This data set holds 12 crystals that contain magnesium with their elastic constant C11, Debye temperature and minimum direct gap, all calculated with LDA using Quantum ESPRESSO.

```
crystal                C11 (GPa)  elastic Debye temperature (K)  minimum direct gap (eV)
MgGeN2 (I-42d)               256                            630                     2.83
MgTe (wurtzite)               56                            182                     2.43
MgHgS2 (R3m)                  94                            211                     0.62
MgH2 (rutile)                 72                            735                     4.37
MgSe (zinc blende)            63                            245                     2.54
CaMgGe (half-Heusler)        105                            371                     1.11
MgBe2As2 (P-3m1)             182                            462                     2.49
MgPb2S3 (P-3m1)              107                            270                     0.62
MgZn2Se3 (P3m1)              103                            262                     1.46
MgSe (rock salt)             136                            402                     2.59
SrMgGe (half-Heusler)         92                            266                     0.93
MgS (rock salt)              164                            589                     3.82
```

A higher Debye temperature tended to go with a larger minimum direct gap in this table. An example that did not follow was MgPb2S3 against MgTe. The Debye temperature was 270 K for MgPb2S3 and 182 K for MgTe, yet the minimum direct gap of MgPb2S3 (0.62 eV) was smaller than that of MgTe (2.43 eV). The highest Debye temperature in the table belonged to MgH2 (735 K), the lowest to MgTe (182 K).